The table below lists the surface energy, work function and density of states near the Fermi level of 11 films that contain bismuth, as calculated with PBE in Quantum ESPRESSO 7.5.

| crystal | crystal structure | film | surface energy (J/m²) | work function (eV) | DOS within 0.2 eV of the Fermi level (states/eV per atom) |
|---|---|---|---|---|---|
| Ba2InBi(010) | Amm2 | 5.3 Å | 0.54 | 2.44 | 1.58 |
| La2BiO2(100) | I4/mmm | 8.2 Å | 0.75 | 2.82 | 0.31 |
| La4BiSb(100) | I4mm | 9.4 Å | 0.76 | 2.86 | 1.43 |
| Li5Bi(10-10) | R32 | 7.6 Å | 0.37 | 2.96 | 0.34 |
| LaBi(110) | rock salt | 7.1 Å | 0.89 | 3.43 | 0.57 |
| Pd2BiSb(11-20) | P-6m2 | 4.2 Å | 0.52 | 3.95 | 0.57 |
| LuBi(001) | rock salt | 15.6 Å | 0.49 | 3.98 | 0.13 |
| SnBi(100) | I-4m2 | 12.4 Å | 0.22 | 4.01 | 0.52 |
| PdBi2(001) | C2/m | 5.6 Å | 0.40 | 4.14 | 0.55 |
| In2Au3Bi(010) | C2/m | 5.4 Å | 0.29 | 4.21 | 0.50 |
| VBiN2F2(010) | Cmmm | 15.1 Å | 0.16 | 4.91 | 0.55 |

The surface energy ranges from 0.16 J/m² for VBiN2F2(010) to 0.89 J/m² for LaBi(110). In general, a higher surface energy goes together with a smaller work function. An exception is LaBi(110). Its surface energy of 0.89 J/m² exceeds the 0.54 J/m² of Ba2InBi(010), but its work function, 3.43 eV, is larger than that of Ba2InBi(010), 2.44 eV. Averaged over the 3 crystals that contain lanthanum, the surface energy is 0.80 J/m². For the remaining crystals the mean is 0.37 J/m².